Using FLEUR at the WC level, we calculated the maximum atomic spin moments of 14 crystals of three elements. The results are tabulated below. The geometries used here were obtained from an earlier relaxation with PBEsol. Note on the mean atomic mass: it follows from the composition and is not an output of the calculations.

| crystal | structure | max. spin moment of an atom (μB) | mean atomic mass (u) |
|---|---|---|---|
| HoPtBi | P4_2/mmc | 3.5 | 189.7 |
| FeRu2Pb | Heusler | 3.1 | 116.3 |
| Co3Pd3Pt2 | P4mm | 1.9 | 110.8 |
| Ta2CrC2 | R-3m | 1.4 | 87.6 |
| VFeRu2 | Heusler | 2.9 | 77.2 |
| InCoCu2 | P4mm | 0.6 | 75.2 |
| Mn2ZnPd | P4/mmm | 3.5 | 70.4 |
| CoNi2Ru | R3m | 1.4 | 69.3 |
| GdY2N3 | P-3m1 | 6.9 | 62.8 |
| FeCo8Ni | P3m1 | 2.2 | 58.6 |
| MnFe2Ni9 | P-3m1 | 3.1 | 57.9 |
| MnCoNi2 | Pmmm | 2.7 | 57.8 |
| Fe3Co2Ni | P2/m | 2.7 | 57.3 |
| Fe3Co3Si2 | R3m | 2.7 | 50.1 |

In terms of maximum atomic spin moment, the extremes are GdY2N3 (6.9 μB) and InCoCu2 (0.6 μB). The maximum atomic spin moment does not appear to follow the mean atomic mass in any consistent way here.